A table of shear modulus and elastic constant C44 for crystals that contain phosphorus

Calculations with AM05 in Quantum ESPRESSO 7.5 provide the shear modulus and elastic constant C44 of the 7 crystals that contain phosphorus gathered in the table below.

\begin{tabular}{lrrr}
\hline
crystal & structure & shear modulus (GPa) & C44 (GPa) \\
\hline
InP & zinc blende & 33 & 43.3 \\
CaLiP & P-62m & 43 & 50.5 \\
AlP & zinc blende & 46 & 59.7 \\
GaP & zinc blende & 53 & 66.5 \\
Ir2P & antifluorite & 105 & 53.4 \\
VFeP & half-Heusler & 122 & 130.1 \\
BP & zinc blende & 163 & 188.0 \\
\hline
\end{tabular}

The highest shear modulus in the table belongs to BP and the lowest to InP, the two values being 163 GPa and 33 GPa. The elastic constant C44 broadly follows the shear modulus, so that crystals whose shear modulus is higher tend to have an elastic constant C44 that is higher too. The tendency does not hold everywhere. Compared with AlP, Ir2P has the higher shear modulus (105 GPa against 46 GPa) but an elastic constant C44 that is lower, 53.4 GPa against 59.7 GPa. Moving down a group of the periodic table, with all else kept the same, the shear modulus does not change in one direction: BP 163 GPa, AlP 46 GPa, GaP 53 GPa, InP 33 GPa.